**Point defects in crystals that contain oxygen and their calculated change in volume per atom and distance to the site's neighbours**

Below are calculated values of the change in volume per atom and distance to the site's neighbours for 8 point defects in crystals that contain oxygen, obtained with PET-OMat-S+D3(BJ) in UPET 0.3.1.

| crystal | crystal structure | defect | change in volume (%) | mean distance to neighbours (Å) |
|---|---|---|---|---|
| LuAlO3 | R3c | 25% Cd | 12.03 | 2.2364 |
| Li2TaNbO6 | R3 | Ti-doped, cell of 40 atoms | 0.11 | 1.9934 |
| SiO2 | P4_12_12 | 12.5% F | 14.35 | 2.0942 |
| MgZnO2 | Pmma | Al-doped, cell of 32 atoms | 0.18 | 1.8935 |
| LiTaO3 | R3c | Pb-doped, cell of 40 atoms | 5.67 | 2.5078 |
| BaSnO3 | cubic perovskite | La-doped, cell of 40 atoms | −0.42 | 2.8253 |
| YScO3 | R3c | 16.7% Cl | 14.65 | 2.7357 |
| ScZnInO4 | R3m | Au-doped, cell of 28 atoms | 2.01 | 2.2523 |

At one end of the range sits YScO3 with 16.7% Cl, whose change in volume per atom is 14.65 %, and at the other end sits La-doped BaSnO3, with −0.42 %. Sorting the crystals by change in volume per atom gives no clear ordering of the distance to the site's neighbours.